The table below lists the calculated Young's modulus and entropy at 298 K of 15 crystals that contain indium. All values were obtained with PET-OMAD-S in UPET 0.3.1.

```
crystal       structure  Young's modulus (GPa)  entropy at 298 K (J/(K·mol of atoms))
VInFe2          Heusler                  209.6                                   28.0
NaInO2             R-3m                  141.9                                   22.3
In3SbAsP             Cm                   62.7                                   39.2
LiInGe     half-Heusler                   75.9                                   33.9
InB3As4           P-43m                  136.9                                   23.3
InAlN2             R-3m                  324.3                                   17.4
Li2InRh           F-43m                   68.7                                   29.1
GaIn3N4              Cm                  152.8                                   21.9
CsInSe2          I4/mcm                   28.2                                   46.3
In2HgSe4            I-4                   41.5                                   43.7
AlIn3As4          I-42m                   68.6                                   37.0
InBP2               R3m                  113.3                                   22.6
AlInCdSe4           I-4                   44.5                                   38.4
Ga2InSb3          I-4m2                   58.7                                   41.3
InP         zinc blende                   81.3                                   32.2
```

As a rule, though not without exceptions, a higher entropy at 298 K goes along with a lower Young's modulus in this set. An exception is VInFe2: its entropy at 298 K is higher than that of NaInO2 (28.0 J/(K·mol of atoms) against 22.3 J/(K·mol of atoms)), yet its Young's modulus is higher (209.6 GPa against 141.9 GPa). The Young's modulus ranges from 28.2 GPa for CsInSe2 up to 324.3 GPa for InAlN2. Averaged over the 3 crystals that contain selenium, the Young's modulus is 38.1 GPa, compared with 124.6 GPa for the remaining ones.